**Computed density and formation energy for crystals that contain tellurium**

For 10 crystals that contain tellurium, the density and formation energy were calculated with optB88-vdW using SIESTA 5.4.2, and the results are collected below. The mean atomic mass is not a calculated result but follows from the chemical formula.

| crystal | density (g/cm³) | formation energy (eV/atom) | mean atomic mass (u) |
|---|---|---|---|
| La2MgP2Te (P-6m2) | 3.9 | -1.10 | 81.95 |
| Sc4Ge2Te5Se3 (R3m) | 4.8 | -0.42 | 85.71 |
| ZrSnTe2S2 (P-6m2) | 5.4 | -0.55 | 88.21 |
| Cd7HgTe2S6 (P3m1) | 5.2 | -0.61 | 89.69 |
| Ga4Te5Se (R-3m) | 6.0 | -0.22 | 99.59 |
| ScSbTe2Se (R3m) | 5.6 | -0.85 | 100.18 |
| Ge2Sb4Te5Se3 (R3m) | 6.0 | -0.04 | 107.66 |
| CdSnTe2 (P4mm) | 6.1 | -0.08 | 121.58 |
| W3Te4S2 (P1) | 8.5 | -0.31 | 125.12 |
| ReSnTe4 (P2/m) | 7.6 | 0.08 | 135.89 |

Across the table, a higher mean atomic mass and a higher density generally occur together. Compared with ZrSnTe2S2, Cd7HgTe2S6 has a higher mean atomic mass (89.69 u versus 88.21 u) and yet a lower density (5.2 g/cm³ versus 5.4 g/cm³). The atoms in Cd7HgTe2S6 take up more room than those in ZrSnTe2S2, at 28.5 Å³ per atom against 27.2 Å³. That is why Cd7HgTe2S6 is the less dense crystal despite its heavier atoms. W3Te4S2 has the highest density (8.5 g/cm³) and La2MgP2Te the lowest density (3.9 g/cm³).